The table lists density of states near the Fermi level, layer spacing and mean nearest-neighbour distance for 10 sheets that contain titanium, all calculated at the PBE+D3(BJ) level with VASP 6.6.1.

```
crystal                              form  DOS within 0.2 eV of the Fermi level (states/eV per atom)  layer spacing (Å)  mean nearest-neighbour distance (Å)
TiPdMoS6                         2 layers                                                        0.2               5.62                                 2.38
TiSeS              turned 180°, S over Se                                                        0.2               6.32                                 2.45
ZrTiTe2N                         2 layers                                                        0.4               9.85                                 2.48
TiMoSe4                          3 layers                                                        0.6               6.27                                 2.53
TiTaTe2S2                        2 layers                                                        0.6               6.46                                 2.55
HfTiTe2Se2                       2 layers                                                        0.3               6.37                                 2.66
ZrTiBr2              parallel, Br over Br                                                        0.6               9.71                                 2.69
TiWMo2Te8                        2 layers                                                        0.4              13.15                                 2.73
TiTe2       parallel, Te over a deeper Te                                                        0.5               6.46                                 2.75
Ti5AlI2                          2 layers                                                        1.0              11.06                                 2.79
```

- Of all entries, TiWMo2Te8 has the largest layer spacing (13.15 Å) and TiPdMoS6 the smallest (5.62 Å).
- Broadly, where the mean nearest-neighbour distance is larger, the layer spacing is larger too.
- Not every pair fits. HfTiTe2Se2 has 2.66 Å for the mean nearest-neighbour distance and ZrTiTe2N has 2.48 Å, but the layer spacing of HfTiTe2Se2 (6.37 Å) is smaller than that of ZrTiTe2N (9.85 Å).
- Mean layer spacing: 6.13 Å for the 3 crystals that contain sulfur, 8.98 Å for all others.